## Volume per atom and maximum atomic spin moment of crystals of space group Amm2

I ran PBE calculations in the unnamed plane-wave code for 14 crystals of space group Amm2. The table gives the resulting volume per atom and maximum atomic spin moment for each of them.

```json
[
  {"crystal": "GdScSi2", "volume per atom (Å³)": 20.3, "max. spin moment of an atom (μB)": 6.992},
  {"crystal": "V2PBr", "volume per atom (Å³)": 18.1, "max. spin moment of an atom (μB)": 1.583},
  {"crystal": "MgCoAu", "volume per atom (Å³)": 15.8, "max. spin moment of an atom (μB)": 1.655},
  {"crystal": "TiAl2CoPt2", "volume per atom (Å³)": 14.3, "max. spin moment of an atom (μB)": 0.124},
  {"crystal": "HfCo2WO8", "volume per atom (Å³)": 14.0, "max. spin moment of an atom (μB)": 2.660},
  {"crystal": "TiCo2WO8", "volume per atom (Å³)": 13.2, "max. spin moment of an atom (μB)": 2.657},
  {"crystal": "BaSrRu2O6", "volume per atom (Å³)": 12.9, "max. spin moment of an atom (μB)": 0.258},
  {"crystal": "Fe2CoPt", "volume per atom (Å³)": 12.8, "max. spin moment of an atom (μB)": 2.831},
  {"crystal": "Co9Ag", "volume per atom (Å³)": 11.6, "max. spin moment of an atom (μB)": 1.760},
  {"crystal": "Co9Cu", "volume per atom (Å³)": 11.0, "max. spin moment of an atom (μB)": 1.691},
  {"crystal": "TiFe2SnH2", "volume per atom (Å³)": 10.9, "max. spin moment of an atom (μB)": 1.443},
  {"crystal": "Fe2WB3", "volume per atom (Å³)": 9.0, "max. spin moment of an atom (μB)": 1.560},
  {"crystal": "Be3CoO4", "volume per atom (Å³)": 8.5, "max. spin moment of an atom (μB)": 2.300},
  {"crystal": "Zr2VCoH6", "volume per atom (Å³)": 8.4, "max. spin moment of an atom (μB)": 0.640}
]
```

The volume per atom and maximum atomic spin moment columns show no clear relation to each other. Of all entries, GdScSi2 has the largest maximum atomic spin moment, at 6.992 μB, and TiAl2CoPt2 the smallest, at 0.124 μB.